Calculated surface energy and mean nearest-neighbour distance of films with (111) faces

The values in this table are calculated surface energy and mean nearest-neighbour distance for 10 films with (111) faces, obtained with PET-MAD-S 1.6 as implemented in UPET.

```
crystal	crystal structure	film	surface energy (J/m²)	mean nearest-neighbour distance (Å)
Cu(111)	fcc	6.2 Å	1.6	2.5025
Ir3Mo(111)	Cu3Au type	4.4 Å	2.5	2.5482
Cu3Au(111)	Cu3Au type	8.6 Å	1.3	2.5829
AgPt3(111)	Cu3Au type	6.8 Å	1.5	2.7663
Pd3Sn(111)	Cu3Au type	9.3 Å	1.3	2.7826
Ag3Au(111)	Cu3Au type	7.0 Å	0.9	2.9044
Cs2SnI6(111)	Fm-3m	20.0 Å	0.1	3.1486
BaCl2(111)	fluorite	17.1 Å	0.2	3.1636
YIn3(111)	Cu3Au type	7.9 Å	0.8	3.2039
Ac3La(111)	Cu3Au type	6.3 Å	0.6	3.6557
```

Where the surface energy is higher, the mean nearest-neighbour distance is mostly smaller. Compare YIn3(111) and Cs2SnI6(111): the surface energy is 0.8 J/m² for YIn3(111) and 0.1 J/m² for Cs2SnI6(111), while the mean nearest-neighbour distance is 3.2039 Å and 3.1486 Å. So the crystal with the higher surface energy here has the larger mean nearest-neighbour distance. Ac3La(111) has the largest mean nearest-neighbour distance, 3.6557 Å, while Cu(111) has the smallest, 2.5025 Å.